**Fermi velocity, Drude plasma energy and product of resistivity and mean free path computed for elemental crystals**

What follows are calculated Fermi velocity, Drude plasma energy and product of resistivity and mean free path for 11 elemental crystals. I did the calculations in Elk at the LDA level. Before these calculations I had relaxed the crystal structures with PBEsol.

<table>
<tr><th>crystal</th><th>structure</th><th>mean Fermi velocity (×10⁵ m/s)</th><th>Drude plasma energy (eV)</th><th>resistivity × mean free path (×10⁻¹⁶ Ω m²)</th></tr>
<tr><td>Al</td><td>fcc</td><td>15.051</td><td>12.58</td><td>4.935</td></tr>
<tr><td>In</td><td>I4/mmm</td><td>15.061</td><td>10.58</td><td>7.072</td></tr>
<tr><td>Nb</td><td>bcc</td><td>5.739</td><td>9.47</td><td>3.812</td></tr>
<tr><td>Mo</td><td>bcc</td><td>8.045</td><td>8.89</td><td>5.800</td></tr>
<tr><td>V</td><td>bcc</td><td>4.059</td><td>8.51</td><td>3.328</td></tr>
<tr><td>W</td><td>bcc</td><td>8.255</td><td>7.97</td><td>7.528</td></tr>
<tr><td>Mg</td><td>hcp</td><td>9.333</td><td>7.92</td><td>9.160</td></tr>
<tr><td>Na</td><td>bcc</td><td>10.774</td><td>6.05</td><td>13.936</td></tr>
<tr><td>K</td><td>bcc</td><td>8.289</td><td>4.24</td><td>21.721</td></tr>
<tr><td>Y</td><td>hcp</td><td>2.560</td><td>4.18</td><td>9.672</td></tr>
<tr><td>Sr</td><td>bcc</td><td>2.946</td><td>2.50</td><td>32.023</td></tr>
</table>

The spread in Drude plasma energy is set by Al, at 12.58 eV, and Sr, at 2.50 eV. There is a loose tendency for crystals with a larger product of resistivity and mean free path to have a lower Drude plasma energy. I'd point out In and V as a counterexample. In has a product of resistivity and mean free path of 7.072 ×10⁻¹⁶ Ω m² and V one of 3.328 ×10⁻¹⁶ Ω m², while their Drude plasma energies are 10.58 eV and 8.51 eV, so the Drude plasma energy of In is higher.